Calculated lattice parameter a and density for crystals of space group P3 that contain nitrogen

We look at 10 crystals of space group P3 that contain nitrogen. Their lattice parameter a and density were calculated with PBEsol. The code was VASP 6.6.1. Unlike the other columns, the mean atomic mass is not computed. The formula gives it.

| crystal | a (Å) | mean atomic mass (u) | density (g/cm³) |
|---|---|---|---|
| Ta2WN3 | 5.1580 | 98 | 14.67 |
| ZrHf2W3N6 | 5.1925 | 90 | 13.24 |
| Ta3WMo2N6 | 5.1505 | 84 | 12.61 |
| Ta3Mo3C2N | 5.2354 | 97 | 12.55 |
| Ta2NbN3 | 5.1855 | 83 | 12.24 |
| Zr2HfW3N6 | 5.2026 | 83 | 12.09 |
| TaNbCN | 5.2291 | 75 | 10.74 |
| AlGaIn4N6 | 5.8870 | 53 | 6.40 |
| ScGaIn4N6 | 6.0197 | 55 | 6.27 |
| AlGa4InN6 | 5.5903 | 42 | 5.92 |

The lattice parameter a ranges from 5.1505 Å for Ta3WMo2N6 to 6.0197 Å for ScGaIn4N6. Sort the crystals by density. The lattice parameter a then mostly falls along the list. So a higher density tends to go with a smaller lattice parameter a. Compare Ta3Mo3C2N with Zr2HfW3N6. Ta3Mo3C2N has the higher density: 12.55 g/cm³ against 12.09 g/cm³. Its lattice parameter a is larger, though: 5.2354 Å against 5.2026 Å. Split the table in two. The 3 crystals that contain indium have a mean lattice parameter a of 5.8323 Å. The rest have a mean of 5.1934 Å.